## Ionisation energy and band gap of sheets that contain phosphorus

The table lists ionisation energy and band gap for 7 sheets that contain phosphorus. All values were calculated with HSE06@PBE in GPAW 26.7.0. The structures used here come from a relaxation with rev-vdW-DF2. That step came first.

```
crystal            form  ionisation energy (eV)  band gap (eV)
CdSnP2S6       2 layers                    5.98           2.30
Ge2PBr     single layer                    5.73           1.73
PtSnP2Se6  single layer                    5.87           1.58
GeSnPCl    single layer                    5.81           1.55
GeSnPI     single layer                    5.42           1.52
CdPTe3     single layer                    5.42           1.41
BP             3 layers                    5.29           1.18
```

- Sorted by band gap, the crystals show a mostly rising ionisation energy. A crystal with a larger band gap usually has a higher ionisation energy.
- Compare Ge2PBr and PtSnP2Se6. For Ge2PBr, the band gap is 1.73 eV, for PtSnP2Se6 it is 1.58 eV. So the band gap of Ge2PBr is larger. But the ionisation energy of Ge2PBr, 5.73 eV, is lower than that of PtSnP2Se6, 5.87 eV.
- CdSnP2S6 has the largest band gap in the table, 2.30 eV. The smallest band gap belongs to BP, with 1.18 eV.